Table: Drude plasma energy, linear thermal expansion coefficient at 300 K and Grüneisen parameter of crystals that contain aluminium

For 11 crystals that contain aluminium, the Drude plasma energy, linear thermal expansion coefficient at 300 K and Grüneisen parameter were calculated with PBEsol using Quantum ESPRESSO 7.5, and the results are collected in the table below.

```
crystal   structure  Drude plasma energy (eV)  linear thermal expansion at 300 K (×10⁻⁶/K)  Grüneisen parameter at 300 K
YAl2Si2       P-3m1                     4.684                                           10                          1.30
BaAl4        I4/mmm                     3.878                                           14                          1.41
TiTaAl2        Pmmm                     5.132                                            8                          1.46
TaAl3        I4/mmm                     2.000                                            9                          1.56
HfAl3    Cu3Au type                     7.324                                           11                          1.66
AlCo      CsCl type                     4.009                                            9                          1.67
AlNi           R-3m                     6.349                                           12                          1.86
AlGaRu2     Heusler                     7.146                                            9                          2.04
AlCu        WC type                     6.207                                           16                          2.09
AlRu      NiAs type                     7.274                                           10                          2.21
Al3Cu        I4/mmm                    10.444                                           20                          2.38
```

If the crystals are compared in pairs, the one with the higher Drude plasma energy usually also has the larger Grüneisen parameter. The trend does not hold everywhere. Compare HfAl3 and AlCu, with a Drude plasma energy of 7.324 eV and 6.207 eV respectively. Although HfAl3 has the higher Drude plasma energy, its Grüneisen parameter of 1.66 is smaller than the 2.09 found for AlCu. Of the crystals in the table, Al3Cu has the highest Drude plasma energy (10.444 eV) and TaAl3 the lowest Drude plasma energy (2.000 eV).